## Maximum atomic spin moment and formation energy for crystals that contain strontium: calculated values

The table below gives the maximum atomic spin moment and formation energy of 14 crystals that contain strontium, as calculated with PBE+U in VASP 6.6.1. Some of the crystals here exist only on paper, and calculations of this kind cannot show whether all of them can be made.

```
crystal                max. spin moment of an atom (μB)  formation energy (eV/atom)
SrV2PbO6 (Amm2)                                     1.0                      -2.503
Sr2LaNi4O8 (Amm2)                                   1.7                      -2.054
SrInNiF7 (C2/c)                                     1.8                      -3.058
SrInNiO4 (Pnma)                                     2.1                      -1.811
Sr3CoIrO6 (C2/c)                                    2.6                      -2.335
Sr4CoWO8 (Cmmm)                                     2.7                      -2.739
Sr4CrIr3O12 (P-1)                                   2.9                      -2.181
Sr3ZrMn2O9 (P6_3/mmc)                               3.0                      -2.921
SrMn3CoO8 (R-3m)                                    3.2                      -2.051
Sr3MnNiO6 (C2/c)                                    3.9                      -2.426
SrMn3Ni4O12 (Im-3)                                  3.9                      -1.566
SrMn7O12 (Im-3)                                     4.0                      -2.136
Sr3MnSi2O8 (C2/c)                                   4.6                      -3.221
Cs4SrMn3F12 (R-3m)                                  4.7                      -3.183
```

Within this table, the maximum atomic spin moment gives no clear indication of the formation energy. The formation energy is highest for SrMn3Ni4O12 (-1.566 eV/atom) and lowest for Sr3MnSi2O8 (-3.221 eV/atom).